Listed are 12 crystals of space group Cm. For each, transverse speed of sound, shear modulus and mean nearest-neighbour distance were calculated with SevenNet-0, using SevenNet.

```
crystal         transverse speed of sound (km/s)  shear modulus (GPa)  mean nearest-neighbour distance (Å)
ScAlGaInO6                                 3.498                58.67                                 1.92
Mg3In2SiO8                                 3.432                54.42                                 1.92
Li7AgO4                                    3.410                36.66                                 1.99
Zr2HfNb2N5                                 3.188                88.48                                 2.21
Mg5Se2S3                                   2.780                19.59                                 2.49
Sc2Al3InCu3O12                             2.765                36.05                                 1.95
TaW2CN2                                    2.738               114.52                                 2.18
TaNb2Al7Cu2                                2.511                38.43                                 2.66
Al3GaSe6                                   2.224                22.41                                 2.46
SnPb2SeS2                                  1.333                12.12                                 2.91
Hg5Te3Se2                                  1.041                 8.05                                 2.78
NiPd2Sb4                                   0.890                 6.71                                 2.66
```

Mean nearest-neighbour distance and transverse speed of sound tend to move in opposite directions across the table. Zr2HfNb2N5 departs from the tendency relative to Sc2Al3InCu3O12: mean nearest-neighbour distance 2.21 Å against 1.95 Å, transverse speed of sound 3.188 km/s against 2.765 km/s. Its transverse speed of sound is thus higher although its mean nearest-neighbour distance is larger.